Mean nearest-neighbour distance and band gap of sheets that contain bismuth

For 14 sheets that contain bismuth, mean nearest-neighbour distance and band gap were calculated with r2SCAN in VASP and are tabulated below.

| crystal | mean nearest-neighbour distance (Å) | band gap (eV) |
|---|---|---|
| SnPbBi4Te8 | 3.0588 | 0.229 |
| HgSnBi4Te8 | 3.0159 | 0.416 |
| InSnBiTe4 | 3.0461 | 0.436 |
| InGeBiTe4 | 2.9751 | 0.588 |
| InBiSb4Te3Se6 | 2.8177 | 0.833 |
| SnBiSbS4 | 2.7719 | 0.854 |
| Bi5SbTe3Se6 | 2.9089 | 0.899 |
| ScBiSb2S6 | 2.5683 | 1.372 |
| Tl2Pt4Bi3I3 | 2.7611 | 1.385 |
| Tl2Pt4Bi3Br3 | 2.7140 | 1.525 |
| Tl2Pt4Bi3Cl3 | 2.6500 | 1.607 |
| GaIn2Bi3S9 | 2.5711 | 1.672 |
| BiSb3S4O2 | 2.3097 | 2.126 |
| BiBr3 | 2.8839 | 3.380 |

Mean nearest-neighbour distance and band gap tend to move in opposite directions across the table. Counter to this, the band gap of BiBr3 (3.380 eV) is larger than that of ScBiSb2S6 (1.372 eV), although BiBr3 has the larger mean nearest-neighbour distance (2.8839 Å against 2.5683 Å). Extremes of mean nearest-neighbour distance: SnPbBi4Te8 at 3.0588 Å and BiSb3S4O2 at 2.3097 Å. Bi5SbTe3Se6 and BiBr3 match closely in mean nearest-neighbour distance, at 2.9089 Å and 2.8839 Å, yet their band gaps are 0.899 eV and 3.380 eV.